**Table of distance to the site's neighbours and maximum gap near the Fermi level for point defects in crystals that contain selenium**

The table lists the distance to the site's neighbours and maximum gap near the Fermi level of 11 point defects in crystals that contain selenium, as calculated with PBE in VASP.

| crystal | crystal structure | defect | mean distance to neighbours (Å) | max. gap near the Fermi level (eV) |
|---|---|---|---|---|
| GeSnSe4 | – | 25% In, sheet | 2.7851 | 0.41 |
| Zn2CdSeS2 | Cm | 25% P | 2.4445 | 0.59 |
| Sn2SeS3 | R-3m | Cl-doped, cell of 24 atoms | 2.8280 | 0.69 |
| Zn4SeS3 | Pm | 25% Ga | 2.5192 | 0.71 |
| MgPbSeS | R3m | Cl-doped, cell of 28 atoms | 2.6994 | 0.77 |
| Zn5Te3Se2 | I-4m2 | As-doped, cell of 30 atoms | 2.4356 | 0.87 |
| Ga2CdSe4 | I-4 | 25% Si, −0.5% biaxial strain in the (001) plane | 2.3406 | 1.26 |
| Sn3SeS5 | – | 5% I, sheet | 3.1177 | 1.27 |
| YHSe | P-6m2 | Ca-doped, +0.5% biaxial strain in the (0001) plane, cell of 24 atoms | 2.3203 | 1.58 |
| Na5H7Se4O18 | P-1 | Te-doped, cell of 34 atoms | 1.8512 | 2.51 |
| MgH2SeO5 | C2/c | Te-doped, cell of 36 atoms | 1.8377 | 2.89 |

A general tendency is observed for the distance to the site's neighbours to fall as the maximum gap near the Fermi level rises. The tendency is not followed by Sn3SeS5 with 5% I and Zn2CdSeS2 with 25% P. Although the maximum gap near the Fermi level of Sn3SeS5 with 5% I is larger (1.27 eV against 0.59 eV), its distance to the site's neighbours is larger than that of Zn2CdSeS2 with 25% P (3.1177 Å against 2.4445 Å). Values of maximum gap near the Fermi level extend from 0.41 eV, calculated for GeSnSe4 with 25% In, up to 2.89 eV, calculated for Te-doped MgH2SeO5.